Below are the distance to the site's neighbours, density of states near the Fermi level and change in volume per atom of 8 point defects in crystals that contain titanium. None of these numbers comes from experiment. They were all calculated in VASP at the r2SCAN+D3(BJ) level.

```
crystal,crystal structure,defect,mean distance to neighbours (Å),DOS within 0.4 eV of the Fermi level (states/eV per atom),change in volume (%)
TiSe2,CdI2 type,12.5% As,2.5420,0.26,-2.26
TiMoS4,R3m,"P-doped, cell of 24 atoms",2.4047,0.18,-1.27
ZrTiSe4,P2/m,"Bi-doped, cell of 24 atoms",2.9446,0.33,0.58
TiTe2,CdI2 type,"Al-doped, cell of 27 atoms",2.7629,0.40,0.87
TiMoSe2S2,P3m1,"Sb-doped, cell of 24 atoms",2.9499,0.31,0.91
HfTiTe2Se2,P3m1,"Ga-doped, cell of 24 atoms",2.7236,0.22,1.34
TiSnSe4,P2/m,"As-doped, cell of 24 atoms",2.6034,0.22,2.96
TiCl3,R-3,12.5% Sn,2.7190,0.32,6.58
```

In this set, Sb-doped TiMoSe2S2 has the largest distance to the site's neighbours: 2.9499 Å. P-doped TiMoS4 lies at the other end, with 2.4047 Å. The density of states near the Fermi level and the distance to the site's neighbours tend to rise together in this table. A crystal with a higher density of states near the Fermi level will most often have a larger distance to the site's neighbours. A few may break the pattern. The trend does not hold for every pair. Compare Al-doped TiTe2 with Sb-doped TiMoSe2S2. The density of states near the Fermi level of Al-doped TiTe2 is 0.40 states/eV per atom, that of Sb-doped TiMoSe2S2 is 0.31 states/eV per atom. But the distance to the site's neighbours of Al-doped TiTe2 is smaller, at 2.7629 Å against 2.9499 Å.